The table covers 13 crystals of space group C2/m that contain sulfur. Its columns give the bulk modulus, density, formation energy and shear modulus. Every value comes from a calculation with PET-MAD-S 1.6+D3(BJ) in UPET 0.3.1.

| crystal | bulk modulus (GPa) | density (g/cm³) | formation energy (eV/atom) | shear modulus (GPa) |
|---|---|---|---|---|
| TiSn4S10 | 38.2 | 4.188 | -0.783 | 22.4 |
| Zr2Hf3S10 | 38.3 | 5.112 | -1.898 | 24.5 |
| Sn3Se2S4 | 37.3 | 4.928 | -0.539 | 20.1 |
| Hf3Se2S4 | 30.1 | 6.473 | -1.780 | 19.9 |
| Bi6Te3Se4S2 | 34.0 | 7.414 | -0.366 | 18.0 |
| Li2LaBiS4 | 46.4 | 4.681 | -1.572 | 22.9 |
| Li2InBiS4 | 50.0 | 4.931 | -1.067 | 32.3 |
| Sn2Se3S | 36.2 | 5.521 | -0.472 | 19.7 |
| ZrSn3Se2S6 | 36.1 | 4.648 | -0.840 | 19.2 |
| Bi2TeSeS | 27.6 | 7.359 | -0.432 | 16.2 |
| Bi4Te2Se3S | 33.8 | 7.484 | -0.418 | 19.3 |
| Zr4HfSn3S16 | 34.6 | 4.259 | -1.380 | 21.3 |
| Ga3Te2S | 23.2 | 4.856 | -0.533 | 15.1 |

The shear modulus tends to follow the bulk modulus. It is mostly higher where the bulk modulus is higher. ZrSn3Se2S6 and Hf3Se2S4 break the tendency. With 36.1 GPa, the bulk modulus of ZrSn3Se2S6 is higher than the 30.1 GPa of Hf3Se2S4. Its shear modulus, 19.2 GPa, is lower than the 19.9 GPa of Hf3Se2S4. 4 crystals in the table contain tellurium. Their mean bulk modulus is 29.6 GPa. The others average 38.6 GPa. Li2InBiS4 has the highest bulk modulus in the table, at 50.0 GPa. Ga3Te2S has the lowest, at 23.2 GPa.